Films with (001) faces that contain germanium: ionisation energy and band gap

The following table gives ionisation energy and band gap for 12 films with (001) faces that contain germanium. The values were obtained from PBEsol calculations performed with Quantum ESPRESSO.

```
crystal          crystal structure              film  ionisation energy (eV)  band gap (eV)
Si3Ge(001)                    P2/m  13.4 Å, H-capped                     4.4          0.568
Ge(001)                    diamond   8.5 Å, H-capped                     4.8          1.218
SiGe(001)                     C2/m   6.7 Å, H-capped                     5.0          1.410
HfGeO4(001)                   P2/c             4.9 Å                     5.8          2.633
TiGeO4(001)                 P2_1/c             7.4 Å                     6.6          1.890
Al2Ga2GeO8(001)               C2/m             7.6 Å                     6.8          1.339
MgGeO3(001)                   Pnma             9.9 Å                     6.8          1.988
Ti2GeO6(001)                    C2            11.9 Å                     7.1          3.459
SiGeO4(001)                 P2_1/c             7.0 Å                     7.2          2.942
Si2GeN4(001)                P2_1/m            13.6 Å                     7.3          3.119
Si3GeO8(001)                  Immm             9.1 Å                     7.5          2.206
GeO2(001)                 P4_12_12            10.8 Å                     8.1          2.144
```

- In general, the band gap is larger where the ionisation energy is higher, although the trend is not strict.
- The tendency does not hold for GeO2(001) compared with Ti2GeO6(001). Although the ionisation energy of GeO2(001) is higher, 8.1 eV as opposed to 7.1 eV, its band gap of 2.144 eV is smaller than the 3.459 eV of Ti2GeO6(001).
- A further exception concerns Al2Ga2GeO8(001) and HfGeO4(001). Al2Ga2GeO8(001) has the higher ionisation energy (6.8 eV against 5.8 eV), yet its band gap (1.339 eV) is smaller than that of HfGeO4(001) (2.633 eV).
- The 8 crystals that contain oxygen have a mean band gap of 2.325 eV, compared with 1.579 eV for the rest.